## Calculated formation energy and mean nearest-neighbour distance for crystals of space group C2/m

This table contains calculated values of formation energy and mean nearest-neighbour distance for 16 crystals of space group C2/m. The calculations used PBE and were carried out in VASP 6.6.1.

```json
[
  {"crystal": "InAg3", "formation energy (eV/atom)": -0.005, "mean nearest-neighbour distance (Å)": 2.911},
  {"crystal": "KLaAl8", "formation energy (eV/atom)": -0.157, "mean nearest-neighbour distance (Å)": 2.786},
  {"crystal": "Pd2Rh", "formation energy (eV/atom)": 0.080, "mean nearest-neighbour distance (Å)": 2.709},
  {"crystal": "RuOs", "formation energy (eV/atom)": -0.012, "mean nearest-neighbour distance (Å)": 2.666},
  {"crystal": "Al5Cu3Ag2", "formation energy (eV/atom)": -0.123, "mean nearest-neighbour distance (Å)": 2.519},
  {"crystal": "Nb2WSnS8", "formation energy (eV/atom)": -0.711, "mean nearest-neighbour distance (Å)": 2.462},
  {"crystal": "Ni3Bi2S2", "formation energy (eV/atom)": -0.303, "mean nearest-neighbour distance (Å)": 2.346},
  {"crystal": "Rb8NbGaO8", "formation energy (eV/atom)": -1.426, "mean nearest-neighbour distance (Å)": 2.299},
  {"crystal": "InAgO", "formation energy (eV/atom)": -0.343, "mean nearest-neighbour distance (Å)": 2.178},
  {"crystal": "Nb6C5", "formation energy (eV/atom)": -0.690, "mean nearest-neighbour distance (Å)": 2.147},
  {"crystal": "Mg2ZnO3", "formation energy (eV/atom)": -2.255, "mean nearest-neighbour distance (Å)": 2.123},
  {"crystal": "Y6TaNbO14", "formation energy (eV/atom)": -3.408, "mean nearest-neighbour distance (Å)": 2.102},
  {"crystal": "Ga3AlN4", "formation energy (eV/atom)": -0.279, "mean nearest-neighbour distance (Å)": 2.090},
  {"crystal": "HfSnO4", "formation energy (eV/atom)": -2.577, "mean nearest-neighbour distance (Å)": 2.068},
  {"crystal": "Co4NiPdPt2O8", "formation energy (eV/atom)": -0.861, "mean nearest-neighbour distance (Å)": 1.920},
  {"crystal": "Sc2Ge2O7", "formation energy (eV/atom)": -2.537, "mean nearest-neighbour distance (Å)": 1.825}
]
```

The largest mean nearest-neighbour distance in the table belongs to InAg3 (2.911 Å), the smallest to Sc2Ge2O7 (1.825 Å). The data show a tendency for a higher formation energy to go with a larger mean nearest-neighbour distance. Compare Ga3AlN4 (formation energy −0.279 eV/atom, mean nearest-neighbour distance 2.090 Å) with Rb8NbGaO8 (formation energy −1.426 eV/atom, mean nearest-neighbour distance 2.299 Å). Here the crystal with the higher formation energy has the smaller mean nearest-neighbour distance. It cannot be concluded from these calculations that all of these crystals can be made. Some exist only on paper.